Films with (100) faces and their calculated minimum direct gap, electron affinity and ionisation energy

The following table reports calculated minimum direct gap, electron affinity and ionisation energy for 13 films with (100) faces. The calculations were made with PBE0@PBE, and GPAW was used throughout. All structures used here were first relaxed with PBEsol.

```json
[
  {"crystal": "BaHfTe3(100)", "crystal structure": "Pnma", "film": "4.0 Å", "minimum direct gap (eV)": 1.90, "electron affinity (eV)": 3.5, "ionisation energy (eV)": 5.370},
  {"crystal": "K2S3(100)", "crystal structure": "Cmc2_1", "film": "3.6 Å", "minimum direct gap (eV)": 3.65, "electron affinity (eV)": 2.3, "ionisation energy (eV)": 5.870},
  {"crystal": "Cs3I2Br(100)", "crystal structure": "Cmmm", "film": "12.6 Å", "minimum direct gap (eV)": 5.05, "electron affinity (eV)": 0.8, "ionisation energy (eV)": 5.883},
  {"crystal": "Al4N3F3(100)", "crystal structure": "C2", "film": "8.1 Å", "minimum direct gap (eV)": 3.59, "electron affinity (eV)": 2.6, "ionisation energy (eV)": 6.091},
  {"crystal": "Y2Si3N4O3(100)", "crystal structure": "P-42_1m", "film": "3.8 Å", "minimum direct gap (eV)": 4.68, "electron affinity (eV)": 1.7, "ionisation energy (eV)": 6.312},
  {"crystal": "Li3PS4(100)", "crystal structure": "I-42m", "film": "5.5 Å", "minimum direct gap (eV)": 4.61, "electron affinity (eV)": 2.2, "ionisation energy (eV)": 6.810},
  {"crystal": "GaAlN2(100)", "crystal structure": "P-4m2", "film": "7.9 Å", "minimum direct gap (eV)": 4.16, "electron affinity (eV)": 3.0, "ionisation energy (eV)": 6.859},
  {"crystal": "LiGaS2(100)", "crystal structure": "Pna2_1", "film": "13.1 Å", "minimum direct gap (eV)": 4.36, "electron affinity (eV)": 2.9, "ionisation energy (eV)": 7.218},
  {"crystal": "LiSbBr2F2(100)", "crystal structure": "Pmn2_1", "film": "7.8 Å", "minimum direct gap (eV)": 4.86, "electron affinity (eV)": 2.9, "ionisation energy (eV)": 7.727},
  {"crystal": "AlNO4(100)", "crystal structure": "P2_1", "film": "11.6 Å", "minimum direct gap (eV)": 4.69, "electron affinity (eV)": 3.9, "ionisation energy (eV)": 8.523},
  {"crystal": "Ga2O3(100)", "crystal structure": "C2/m", "film": "6.0 Å", "minimum direct gap (eV)": 4.74, "electron affinity (eV)": 4.1, "ionisation energy (eV)": 8.791},
  {"crystal": "SiGeO4(100)", "crystal structure": "Pmn2_1", "film": "4.2 Å", "minimum direct gap (eV)": 2.79, "electron affinity (eV)": 6.2, "ionisation energy (eV)": 8.945},
  {"crystal": "GeSnO4(100)", "crystal structure": "Cmmm", "film": "12.9 Å", "minimum direct gap (eV)": 3.10, "electron affinity (eV)": 6.7, "ionisation energy (eV)": 9.734}
]
```

At the upper end of the range in ionisation energy stands GeSnO4(100), with 9.734 eV. At the lower end stands BaHfTe3(100), with 5.370 eV. A tendency is apparent: the ionisation energy is mostly higher in those crystals where the electron affinity is larger. The tendency does not hold for BaHfTe3(100) and Li3PS4(100). With an electron affinity of 3.5 eV, BaHfTe3(100) lies above Li3PS4(100) at 2.2 eV, yet the ionisation energy of BaHfTe3(100) is lower, with 5.370 eV against 6.810 eV. Averaged over the 5 crystals that contain oxygen, the ionisation energy amounts to 8.461 eV. For the others, the average is 6.479 eV.